These are my r2SCAN results from VASP for 9 films with (001) faces, listing the electron affinity and ionisation energy of each. Before these calculations, the geometries had already been relaxed with PBE.

```
crystal	crystal structure	film	electron affinity (eV)	ionisation energy (eV)
SnO2(001)	rutile	6.5 Å	6.093	7.2
SiO2(001)	–	8 Å, Si at the surface	4.053	7.2
Si(001)	C2/m	17.4 Å, H-capped	4.021	5.0
Ge(001)	P4_32_12	10.7 Å, H-capped	3.848	5.3
Sr2MnO4(001)	I4/mmm	12.5 Å	3.747	3.8
MgO(001)	Pm-3n	6.6 Å	3.503	4.3
SnF2(001)	P4_12_12	10.6 Å	2.298	5.8
RbBH4(001)	F-43m	10.4 Å	0.493	6.9
KF(001)	rock salt	16.3 Å	0.343	6.3
```

As far as I can tell, the electron affinity doesn't follow the ionisation energy here, in either direction.